Below are 11 crystals that contain mercury with their density, maximum zone-centre phonon frequency without LO shift and bulk modulus. All values are calculated, with Stillinger-Weber in LAMMPS 22 Jul 2025.

```
crystal             density (g/cm³)  max. phonon at Γ, no LO shift (cm⁻¹)  bulk modulus (GPa)
ZnHgS2 (P3m1)                 6.141                                449.43                  87
Zn5Hg2TeS6 (R3m)              5.501                                447.63                  96
Zn3Hg3Se5S (P3m1)             6.833                                417.04                  63
Cd4HgS5 (I-4)                 5.407                                377.04                  62
Cd4Hg2Se3S3 (P3m1)            6.218                                368.10                  58
Hg4TeSe2S (Cm)                8.126                                332.01                  52
Cd3HgTe3S (Pmm2)              6.301                                331.58                  48
Hg4Te2SeS (P-42m)             8.095                                322.72                  49
Zn5CdHg2Te8 (Pm)              6.382                                271.46                  50
ZnCd2HgTe4 (P3m1)             6.422                                261.71                  46
CdHg4Te5 (I-4m2)              7.639                                192.66                  42
```

The bulk modulus of Zn5Hg2TeS6, 96 GPa, is the highest in the table, and that of CdHg4Te5, 42 GPa, is the lowest. The maximum zone-centre phonon frequency without LO shift tends to grow with the bulk modulus, with some exceptions. One deviation concerns Zn5CdHg2Te8 and Cd3HgTe3S: with 50 GPa against 48 GPa, Zn5CdHg2Te8 has the higher bulk modulus, yet its maximum zone-centre phonon frequency without LO shift, 271.46 cm⁻¹, is lower than the 331.58 cm⁻¹ of Cd3HgTe3S. Averaged over the 6 crystals that contain cadmium, the bulk modulus is 51 GPa. For the rest it is 69 GPa.